## Crystals that contain copper: density of states near the Fermi level and mean nearest-neighbour distance

Below are density of states near the Fermi level and mean nearest-neighbour distance for 7 crystals that contain copper, as obtained from calculations with LDA in VASP.

| crystal | structure | DOS within 0.2 eV of the Fermi level (states/eV per atom) | mean nearest-neighbour distance (Å) |
|---|---|---|---|
| Cu3Sn | P6_3/mmc | 0.248 | 2.57 |
| CuO | P4_2/mnm | 0.965 | 1.88 |
| Al3Cu2Ag | P2/m | 0.310 | 2.58 |
| CuHgO2 | P3m1 | 0.764 | 1.96 |
| Ni3Cu3Sb2 | Pmm2 | 0.519 | 2.55 |
| ScInCu2 | Heusler | 0.356 | 2.71 |
| CuSiC | half-Heusler | 0.475 | 2.23 |

A larger mean nearest-neighbour distance mostly goes with a lower density of states near the Fermi level in this table. ScInCu2 and Cu3Sn do not follow this tendency. ScInCu2 has the larger mean nearest-neighbour distance (2.71 Å against 2.57 Å), but its density of states near the Fermi level is higher (0.356 states/eV per atom against 0.248 states/eV per atom). Of all entries, ScInCu2 shows the largest mean nearest-neighbour distance (2.71 Å) and CuO the smallest (1.88 Å).